**Summary of Fermi velocity, maximum atomic spin moment and degree of spin polarisation near the Fermi level for crystals of three elements**

Calculations with LAK in VASP were carried out for 12 crystals of three elements, and the resulting Fermi velocity, maximum atomic spin moment and degree of spin polarisation near the Fermi level are collected below.

```
crystal	structure	mean Fermi velocity (×10⁵ m/s)	max. spin moment of an atom (μB)	degree of spin polarisation (%)
NbAlCo2	Heusler	4.480	1.4	96
TiCuMo	half-Heusler	3.149	1.7	7
CoNiSi	half-Heusler	3.534	2.0	58
AlCoNi	half-Heusler	2.840	2.0	66
NbCo2Pt	Heusler	3.944	2.0	3
CoNi2Pt	C2/m	3.468	2.1	65
AlCoPt	half-Heusler	2.481	2.2	72
Fe2PtSn	F-43m	5.922	3.2	28
MnCo2Si	Heusler	5.703	3.3	76
FeNi2Pt	C2/m	2.838	3.3	71
NbMn2Al	Heusler	4.200	3.6	2
MnNi2Pt	C2/m	3.657	3.9	58
```

For the crystals listed, the degree of spin polarisation near the Fermi level shows no clear dependence on the Fermi velocity.